## Results for crystals that contain nitrogen: minimum direct gaps

Below are the calculated minimum direct gaps of 10 crystals that contain nitrogen. The calculations used PBEsol as implemented in CP2K 2026.2. The geometries of the crystals come from an earlier relaxation with PBE. The mean atomic mass in the table comes from the formula of each crystal rather than from the calculations.

| crystal | structure | minimum direct gap (eV) | mean atomic mass (u) |
|---|---|---|---|
| Si2N2O | Cmc2_1 | 4.709 | 20.0 |
| ScAlGa2N4 | P-42m | 2.630 | 33.4 |
| Ca3Al2N4 | C2/c | 2.436 | 25.6 |
| ZrSi2N4 | Cc | 1.845 | 29.1 |
| Sc4InN5 | R-3m | 1.356 | 36.5 |
| Sc5Al2N7 | R-3m | 1.229 | 26.9 |
| YScAlN3 | C2/m | 1.056 | 33.8 |
| Y2Sc3InN6 | Cm | 0.837 | 42.6 |
| YScAlN3 | I4mm | 0.488 | 33.8 |
| Y2Sc2InN5 | I4/mmm | 0.232 | 45.3 |

As a rule, though not without exceptions, the mean atomic mass is lower for crystals whose minimum direct gap is larger. A departure from this pattern is seen for ScAlGa2N4 and Sc5Al2N7. Their minimum direct gaps are 2.630 eV and 1.229 eV, so ScAlGa2N4 has the larger minimum direct gap, but the mean atomic masses are 33.4 u and 26.9 u, so the mean atomic mass of ScAlGa2N4 is higher.